## Point defects in crystals that contain carbon, calculated distance to the site's neighbours, maximum gap near the Fermi level and change in volume per atom

The table below lists the distance to the site's neighbours, maximum gap near the Fermi level and change in volume per atom of 9 point defects in crystals that contain carbon, calculated at the r2SCAN level with the unnamed plane-wave code.

| crystal | crystal structure | defect | mean distance to neighbours (Å) | max. gap near the Fermi level (eV) | change in volume (%) |
|---|---|---|---|---|---|
| Si4GeSnC4 | I-4 | Pb-doped, cell of 40 atoms | 2.43 | 0.958 | 1.858 |
| HfSi5C6 | Pm | N-doped, cell of 24 atoms | 1.95 | 1.298 | −0.878 |
| Si4SnC5 | I-4m2 | In-doped, cell of 50 atoms | 2.17 | 1.327 | 0.080 |
| SiC | wurtzite | 4.17% Au | 2.14 | 1.517 | 1.919 |
| CuCSN | R3m | Sb-doped, cell of 32 atoms | 2.08 | 1.773 | 3.765 |
| Al4C3 | R-3m | Tl-doped, cell of 49 atoms | 2.09 | 1.845 | 1.921 |
| C | diamond | Co-doped, cell of 54 atoms | 1.74 | 2.216 | 2.608 |
| AgCSN | Pnnm | Te-doped, cell of 32 atoms | 2.03 | 2.537 | 3.917 |
| MgCN2 | R-3m | As-doped, cell of 64 atoms | 1.71 | 3.438 | 3.550 |

Broadly, distance to the site's neighbours and maximum gap near the Fermi level move in opposite directions: where the distance to the site's neighbours is larger, the maximum gap near the Fermi level is usually smaller. This does not hold for every pair. Tl-doped Al4C3 has the larger distance to the site's neighbours (2.09 Å against 1.95 Å for N-doped HfSi5C6), yet its maximum gap near the Fermi level is larger: 1.845 eV against 1.298 eV. Averaged over the 4 crystals that contain silicon, the distance to the site's neighbours is 2.17 Å. For the others the mean is 1.93 Å.